### Crystals of four elements: calculated mean nearest-neighbour distance, density and maximum atomic spin moment

For 13 crystals of four elements I calculated the mean nearest-neighbour distance, density and maximum atomic spin moment with LDA in VASP 6.6.1. The results are in the table that follows.

| crystal | structure | mean nearest-neighbour distance (Å) | density (g/cm³) | max. spin moment of an atom (μB) |
|---|---|---|---|---|
| LaMn2BiSb | P3m1 | 2.70 | 7.881 | 3.313 |
| Tm4CdHgS8 | F-43m | 2.55 | 6.327 | 1.588 |
| GaFeAg2Te4 | I-4 | 2.55 | 6.404 | 2.552 |
| FeCoNi3Pt3 | P-4m2 | 2.54 | 14.967 | 2.795 |
| FeCoNiPt | P4mm | 2.47 | 13.149 | 2.540 |
| Mn4CoIr3Si4 | Pm | 2.35 | 10.647 | 2.843 |
| Sr2NiWO6 | I4/m | 2.05 | 7.311 | 1.523 |
| Sr2TiMnO6 | P4/mmm | 2.04 | 5.661 | 2.498 |
| Hf2TiTaO8 | Pmm2 | 2.00 | 9.691 | 0.745 |
| Ca2TiMnO6 | P4/mmm | 2.00 | 4.407 | 2.468 |
| AlRuBi2O6 | I4/m | 2.00 | 9.603 | 0.615 |
| Hf2WMoO8 | Cmmm | 1.99 | 9.079 | 1.620 |
| TiV2WO8 | Cmmm | 1.91 | 6.366 | 1.117 |

LaMn2BiSb has the largest maximum atomic spin moment in the table, at 3.313 μB, and AlRuBi2O6 the smallest maximum atomic spin moment, at 0.615 μB. In general, a larger mean nearest-neighbour distance goes with a larger maximum atomic spin moment in this set, with some exceptions. One exception is Tm4CdHgS8: its mean nearest-neighbour distance is larger than that of Mn4CoIr3Si4 (2.55 Å against 2.35 Å), yet its maximum atomic spin moment is smaller (1.588 μB against 2.843 μB). Mean maximum atomic spin moment: 2.780 μB for the 4 crystals that contain manganese, 1.677 μB for the others.

Volumes from LDA are usually a little smaller than measured, so the densities here are likely slightly high.